## Table: work function, mean nearest-neighbour distance and net spin moment per atom of films with (0001) faces

Below are 7 films with (0001) faces with their work function, mean nearest-neighbour distance and net spin moment per atom. All values were calculated with PBEsol in GPAW.

```json
[
  {"crystal": "CrW2Sn6(0001)", "crystal structure": "–", "film": "7 Å, W at the surface", "work function (eV)": 4.399, "mean nearest-neighbour distance (Å)": 2.8050, "net moment per atom (μB)": 0.48},
  {"crystal": "CoRu(0001)", "crystal structure": "–", "film": "8 Å, Co at the surface", "work function (eV)": 4.784, "mean nearest-neighbour distance (Å)": 2.4971, "net moment per atom (μB)": 0.79},
  {"crystal": "Co3Pd2(0001)", "crystal structure": "–", "film": "10 Å, Pd at the surface", "work function (eV)": 5.136, "mean nearest-neighbour distance (Å)": 2.4457, "net moment per atom (μB)": 1.09},
  {"crystal": "Co2Ir(0001)", "crystal structure": "–", "film": "12 Å, Ir at the surface", "work function (eV)": 5.484, "mean nearest-neighbour distance (Å)": 2.4394, "net moment per atom (μB)": 1.15},
  {"crystal": "CoNi2(0001)", "crystal structure": "P-3m1", "film": "12.0 Å", "work function (eV)": 5.050, "mean nearest-neighbour distance (Å)": 2.4331, "net moment per atom (μB)": 1.03},
  {"crystal": "Co3Ni2(0001)", "crystal structure": "–", "film": "10 Å, Ni at the surface", "work function (eV)": 5.123, "mean nearest-neighbour distance (Å)": 2.4279, "net moment per atom (μB)": 1.26},
  {"crystal": "Al2CoCu2(0001)", "crystal structure": "–", "film": "10 Å, Co at the surface", "work function (eV)": 4.379, "mean nearest-neighbour distance (Å)": 2.3663, "net moment per atom (μB)": 0.32}
]
```

On the whole, crystals with a larger net spin moment per atom also have a larger work function, though not without exceptions. Take Co3Ni2(0001) and Co3Pd2(0001), which do not fit: the net spin moment per atom of Co3Ni2(0001) is larger (1.26 μB, against 1.09 μB for Co3Pd2(0001)), whilst its work function is smaller (5.123 eV, against 5.136 eV). Co2Ir(0001) has the largest work function in the table, at 5.484 eV, and Al2CoCu2(0001) the smallest, at 4.379 eV.